This page collects the effective electron mass and band gap of 6 crystals that contain carbon, as calculated with HSE06+D3(BJ) in VASP. The geometries used here come from an earlier relaxation with r2SCAN+D3(BJ). Unlike the other columns, the mean atomic mass comes straight from the formula rather than from the calculations.

| crystal | structure | electron mass (mₑ) | mean atomic mass (u) | band gap (eV) |
|---|---|---|---|---|
| H16Se2C11 | P-1 | 5.0 | 10.56 | 2.3 |
| H16C11S2 | P-1 | 2.3 | 7.32 | 2.7 |
| Te2H16C11 | P-1 | 2.1 | 13.91 | 1.0 |
| C5Br4 | P2_1/c | 1.6 | 42.19 | 2.7 |
| H16C11O2 | P-1 | 1.0 | 6.22 | 4.1 |
| HgH3CSO3 | C2/c | 0.6 | 32.85 | 4.3 |

H16Se2C11 has the largest effective electron mass in the table, at 5.0 mₑ, while HgH3CSO3 has the smallest effective electron mass, at 0.6 mₑ. A larger band gap tends to go with a smaller effective electron mass, although not in every case. This does not hold for H16Se2C11 and Te2H16C11. The band gap of H16Se2C11 is larger (2.3 eV against 1.0 eV), but its effective electron mass of 5.0 mₑ is larger than the 2.1 mₑ of Te2H16C11.